# Band gaps of crystals that contain lead

This table gives band gaps for 6 crystals that contain lead. They were computed in CP2K 2026.2 at the PBE level. Structures used here come from an earlier relaxation with PBEsol. No calculation is needed for the mean atomic mass, which follows from the formula.

\begin{tabular}{lrrr}
\hline
crystal & structure & mean atomic mass (u) & band gap (eV) \\
\hline
Pb4As2O & I4/mmm & 142.1 & 0.00 \\
ScPb3B3 & R3m & 99.9 & 0.00 \\
WPb2O5 & C2/m & 84.8 & 2.81 \\
In2Pb3O5F2 & I4/mmm & 80.8 & 1.94 \\
BaTi2PbO6 & Amm2 & 53.6 & 2.21 \\
MnGa2PbO6 & P-6m2 & 49.8 & 0.00 \\
\hline
\end{tabular}

The band gap and the mean atomic mass show no clear relation in this table.